For 9 point defects in crystals that contain titanium I computed the density of states near the Fermi level and distance to the site's neighbours using r2SCAN as implemented in GPAW. The values are collected below.

| crystal | crystal structure | defect | DOS within 0.4 eV of the Fermi level (states/eV per atom) | mean distance to neighbours (Å) |
|---|---|---|---|---|
| TiTa2AlC2 | P3m1 | 25% Nb | 0.326 | 2.1513 |
| TiN | rock salt | 12.5% Sc | 0.404 | 2.1672 |
| TiNbC2 | R-3m | Ta-doped, cell of 28 atoms | 0.311 | 2.2044 |
| Sr2TiTaO6 | P4/mmm | 25% Bi | 0.351 | 2.8235 |
| TiTaMo2Si8 | C222 | 12.5% Ga | 0.343 | 2.6809 |
| TiCrB4 | P6/mmm | 25% C | 0.299 | 1.6908 |
| TiSi | Cmmm | 25% Hf | 0.555 | 2.8179 |
| TiTaAl4 | Amm2 | 25% Zr | 0.384 | 2.8768 |
| Ti3Ir | Pm-3n | 25% Cd | 1.187 | 2.8912 |

Where the distance to the site's neighbours is larger, the density of states near the Fermi level tends to be higher too, with some exceptions. An exception I find is Sr2TiTaO6 with 25% Bi, whose distance to the site's neighbours (2.8235 Å) is larger than that of TiN with 12.5% Sc (2.1672 Å) while its density of states near the Fermi level (0.351 states/eV per atom) is lower than that of TiN with 12.5% Sc (0.404 states/eV per atom). Ti3Ir with 25% Cd has the highest density of states near the Fermi level in the table, 1.187 states/eV per atom, and TiCrB4 with 25% C the lowest, 0.299 states/eV per atom.